**Data for crystals of space group R-3 that contain fluorine: lattice parameter a and formation energy**

Below are 11 crystals of space group R-3 that contain fluorine with their lattice parameter a and formation energy. All values are calculated, with PET-MAD-S 1.6 in UPET 0.3.1.

| crystal | a (Å) | formation energy (eV/atom) |
|---|---|---|
| MgHfF6 | 5.623 | -4.01 |
| MgTiF6 | 5.436 | -3.79 |
| HfZnF6 | 5.322 | -3.53 |
| ZrZnF6 | 5.364 | -3.51 |
| CsNbF6 | 7.864 | -3.45 |
| TiZnF6 | 5.145 | -3.30 |
| GaInF6 | 5.070 | -2.88 |
| CsAsF6 | 7.680 | -2.69 |
| RbAsF6 | 7.447 | -2.67 |
| LiBiF6 | 5.103 | -2.37 |
| TlAsF6 | 7.476 | -2.36 |

Of the crystals listed, CsNbF6 has the largest lattice parameter a (7.864 Å) and GaInF6 the smallest lattice parameter a (5.070 Å). Knowing the lattice parameter a of a crystal in this table tells little about its formation energy. Averaged over the 3 crystals that contain arsenic, the lattice parameter a is 7.534 Å. For the rest it is 5.616 Å. The lattice parameter a shows no steady trend as the changing element moves down its group (TiZnF6 5.145 Å, ZrZnF6 5.364 Å, HfZnF6 5.322 Å).